Calculated surface energy and work function of films with (110) faces

We report calculated surface energy and work function for 9 films with (110) faces. Calculations used PBEsol in SIESTA 5.4.2.

```
crystal       crystal structure    film  surface energy (J/m²)  work function (eV)
MnFe2Co(110)               P4mm   3.9 Å                  3.204               4.370
TaNbP2(110)                Pmm2  10.5 Å                  2.658               3.906
GaFe3(110)                Fm-3m   4.0 Å                  2.381               4.466
TiNbSi4(110)               F222   4.1 Å                  2.244               3.956
NbC(110)            zinc blende   6.8 Å                  2.243               3.708
SrLi4N2(110)           I4_1/amd   4.0 Å                  1.620               2.384
ScAg(110)             CsCl type   4.8 Å                  1.440               3.045
LiTiO2(110)              P4/mmm   8.4 Å                  1.000               2.453
PdPb4(110)                 Ccce   8.8 Å                  0.613               3.749
```

The surface energy of MnFe2Co(110), 3.204 J/m², is the maximum of the set. The minimum, 0.613 J/m², belongs to PdPb4(110). The data show a general trend of work function rising with surface energy. SrLi4N2(110) deviates from this trend: its surface energy (1.620 J/m²) exceeds that of PdPb4(110) (0.613 J/m²), yet its work function (2.384 eV) is smaller than that of PdPb4(110) (3.749 eV).